I ran PET-OMat-S calculations in UPET for 10 crystals that contain vanadium. The table gives their volume per atom, transverse speed of sound and elastic constant C33.

| crystal | structure | volume per atom (Å³) | transverse speed of sound (km/s) | C33 (GPa) |
|---|---|---|---|---|
| HfV2WN4 | P3m1 | 9.889 | 4.4 | 695.4 |
| VSi5C6 | P3m1 | 10.684 | 6.2 | 463.8 |
| TiVMnFe | P4mm | 12.381 | 3.7 | 384.8 |
| Zr2Hf2NbVN6 | P3m1 | 11.293 | 3.6 | 369.0 |
| VWSi | P-62m | 14.236 | 3.0 | 312.8 |
| TiV3Mn8 | P-4m2 | 12.035 | 2.8 | 264.1 |
| VIrSi | P-62m | 14.001 | 2.8 | 241.1 |
| VIn3O6 | R3 | 12.608 | 3.0 | 210.4 |
| Zr2VC | P6_3/mmc | 16.293 | 2.7 | 163.2 |
| Sc7V | P-6m2 | 23.177 | 2.5 | 96.0 |

VSi5C6 has the highest transverse speed of sound in the table, at 6.2 km/s. Sc7V has the lowest, at 2.5 km/s. Crystals with a higher transverse speed of sound mostly have a higher elastic constant C33 as well. It is a tendency, not a strict rule. Against this, VIn3O6 has a higher transverse speed of sound than TiV3Mn8 (3.0 km/s against 2.8 km/s). Its elastic constant C33, 210.4 GPa, is lower than that of TiV3Mn8, 264.1 GPa.